This table covers 13 point defects in crystals that contain scandium. For each, it gives the outward shift of the neighbours and defect formation energy, calculated with PBE in VASP 6.6.1.

| crystal | crystal structure | defect | mean outward shift of neighbours (Å) | defect formation energy (eV) |
|---|---|---|---|---|
| ScNi2Si2 | I4/mmm | Ni vacancy, cell of 24 atoms | -0.21 | 1.5 |
| ScAlGa2N4 | P-42m | Al vacancy, cell of 31 atoms | 0.33 | 8.6 |
| YSc2GaN4 | R3m | Sc-on-Y antisite, cell of 32 atoms | -0.07 | -0.6 |
| Sc4AlN5 | C2/m | Sc vacancy (site 1 of 2), cell of 29 atoms | 0.14 | 8.9 |
| YSc2N3 | P2/m | N vacancy (site 2 of 4), cell of 23 atoms | 0.08 | 3.1 |
| ScZnInO4 | Imma | In vacancy, cell of 27 atoms | 0.18 | 7.4 |
| Sc2SeC | R3m | Sc vacancy (7-fold site), cell of 27 atoms | 0.49 | 5.1 |
| Sc6AlInN8 | Pmmm | N vacancy (next to 2 Al and 4 Sc), cell of 31 atoms | 0.09 | 3.2 |
| ScAlSb2 | R3m | Al vacancy, cell of 27 atoms | -0.10 | 2.7 |
| ScTaInC | P-6m2 | C vacancy, cell of 31 atoms | 0.05 | 3.0 |
| YScTa2O8 | P2 | O vacancy (next to 1 Ta), cell of 23 atoms | -0.04 | 6.6 |
| Sc4Se3S3 | – | Sc vacancy (site 1 of 2), sheet, cell of 19 atoms | 0.22 | 5.6 |
| YSc6InN8 | Cmmm | N vacancy (next to 2 In and 4 Sc), cell of 31 atoms | 0.04 | 2.1 |

The Sc vacancy in Sc2SeC has the largest outward shift of the neighbours, 0.49 Å. The Ni vacancy in ScNi2Si2 has the smallest outward shift of the neighbours, -0.21 Å. The outward shift of the neighbours largely follows the defect formation energy. Crystals with a higher defect formation energy mostly show a larger outward shift of the neighbours. Compare the Sc vacancy in Sc4AlN5 with the Sc vacancy in Sc2SeC. The defect formation energy of the Sc vacancy in Sc4AlN5 is higher, at 8.9 eV against 5.1 eV. But its outward shift of the neighbours is smaller, at 0.14 Å against 0.49 Å. Only neutral defects are considered. The pure elements serve as the reservoirs for exchanged atoms.